Effective electron mass and minimum direct gap of crystals that contain oxygen

The table below lists the effective electron mass and minimum direct gap of 6 crystals that contain oxygen, as calculated with r2SCAN in GPAW. Relaxation of the crystal structures had been carried out beforehand with r2SCAN+D3(BJ).

```
crystal           electron mass (mₑ)  minimum direct gap (eV)
SeO2 (Aea2)                      1.3                     2.28
BaO (P4/nmm)                     0.7                     3.96
PbO (P4/nmm)                     0.3                     2.71
PtO2 (CdI2 type)                 0.9                     2.27
MgGeO3 (P4mm)                    0.3                     3.32
SO2 (Aea2)                       2.4                     3.62
```

Comparing the effective electron mass with the minimum direct gap across the table reveals no evident trend.